# Calculated change in volume per atom and distance to the site's neighbours for point defects in crystals that contain zinc

Here we report the change in volume per atom and distance to the site's neighbours for 11 point defects in crystals that contain zinc, all calculated with rigid-ion Morse using LAMMPS 22 Jul 2025.

| crystal | crystal structure | defect | change in volume (%) | mean distance to neighbours (Å) |
|---|---|---|---|---|
| Mg3ZnSn2O8 | R-3m | Ge-doped, cell of 28 atoms | -2.409 | 1.73 |
| ZnGeO3 | R3c | Si-doped, cell of 40 atoms | -0.811 | 1.86 |
| ZnSnO3 | R-3 | Ge-doped, cell of 40 atoms | -1.524 | 1.91 |
| ZnAl2O4 | spinel | Mg-doped, cell of 28 atoms | 0.170 | 1.94 |
| MgZnO2 | Cm | 25% Ni | 0.216 | 1.97 |
| Mg2Zn3O5 | Imm2 | Ni-doped, cell of 30 atoms | 0.132 | 1.98 |
| MgZn2O3 | P6_3mc | Ni-doped, cell of 36 atoms | 0.095 | 1.98 |
| ZnSiO3 | R-3 | 7.14% Sn | 1.901 | 1.99 |
| MgZn3O4 | Cm | Mn-doped, cell of 32 atoms | 1.038 | 2.05 |
| TiZnO3 | R3c | Zr-doped, cell of 40 atoms | 1.902 | 2.06 |
| ZnO | wurtzite | Ca-doped, cell of 36 atoms | 2.552 | 2.22 |

In most cases, a crystal whose distance to the site's neighbours is larger also has a larger change in volume per atom. Ni-doped MgZn2O3 breaks the pattern relative to Mg-doped ZnAl2O4. Its distance to the site's neighbours is larger (1.98 Å against 1.94 Å), while its change in volume per atom is smaller (0.095 % against 0.170 %). Ge-doped Mg3ZnSn2O8 shows the smallest distance to the site's neighbours (1.73 Å), while Ca-doped ZnO shows the largest (2.22 Å).